I computed the work function and density of states near the Fermi level of 16 films with (010) faces at the PBE level with VASP, and the table below summarizes the values. I took the geometries from a prior relaxation with PBEsol.

| crystal | crystal structure | film | work function (eV) | DOS within 0.2 eV of the Fermi level (states/eV per atom) |
|---|---|---|---|---|
| HfTi2CN2(010) | Imm2 | 8.7 Å | 2.970 | 0.285 |
| NiAs2(010) | Pnnm | 11.5 Å | 4.811 | 0.487 |
| Hf4ZnSn(010) | C2/m | 3.6 Å | 3.598 | 1.173 |
| PtIr(010) | Pmmn | 7.7 Å | 5.547 | 1.370 |
| Sc3CoC4(010) | Immm | 8.6 Å | 4.030 | 0.709 |
| FeCoNi(010) | – | 9 Å, Fe at the surface | 4.642 | 1.173 |
| HfNiSiGe(010) | P2_1/m | 3.7 Å | 4.439 | 0.758 |
| VW2Si6(010) | C2/m | 9.0 Å | 4.277 | 0.649 |
| TiSi(010) | Pnma | 7.2 Å | 3.936 | 0.693 |
| TiTaSi4(010) | Amm2 | 7.1 Å | 4.644 | 0.464 |
| NiPtSiGe(010) | Pmc2_1 | 5.9 Å | 4.680 | 0.620 |
| NiPtSi2(010) | Pmc2_1 | 17.4 Å | 4.679 | 0.427 |
| TaNb(010) | Cmmm | 9.3 Å | 4.691 | 1.291 |
| CuSe2(010) | Pnnm | 12.2 Å | 5.037 | 0.511 |
| TiSi2(010) | Fddd | 4.1 Å | 4.398 | 0.753 |
| La3Lu2Pt10Si5Ge5(010) | – | 11 Å, Lu at the surface | 4.402 | 0.503 |

The density of states near the Fermi level and the work function do not appear to be related in any clear way here. PtIr(010) has the highest density of states near the Fermi level in the table, at 1.370 states/eV per atom, while the lowest density of states near the Fermi level, 0.285 states/eV per atom, belongs to HfTi2CN2(010).